# Calculated values of densities of states near the Fermi level for crystals of three elements

For 8 crystals of three elements, the densities of states near the Fermi level were calculated with PBE, using Quantum ESPRESSO 7.5, and are given in the following table. Before these calculations, the structures were relaxed with PBEsol. No calculation enters the mean atomic mass, which is given by the formula of each crystal.

| crystal | structure | DOS within 0.2 eV of the Fermi level (states/eV per atom) | mean atomic mass (u) |
|---|---|---|---|
| BaLu2Ta | P-6m2 | 1.3 | 167.06 |
| LaScIr4 | F-43m | 0.6 | 158.79 |
| VPt4Si3 | Pm | 0.6 | 114.44 |
| CoW2B2 | Immm | 0.5 | 89.65 |
| TaSi4Ge5 | I-4m2 | 0.4 | 65.64 |
| Mn6CoMo | P-6m2 | 1.3 | 60.56 |
| Ni2SiGe | Pmc2_1 | 0.3 | 54.53 |
| Mn3NiP | P4/mmm | 0.9 | 50.90 |

Within this table, the mean atomic mass and the density of states near the Fermi level show no clear relation. Of the crystals listed, 3 contain silicon. Their mean density of states near the Fermi level is 0.4 states/eV per atom, while that of the others is 0.9 states/eV per atom.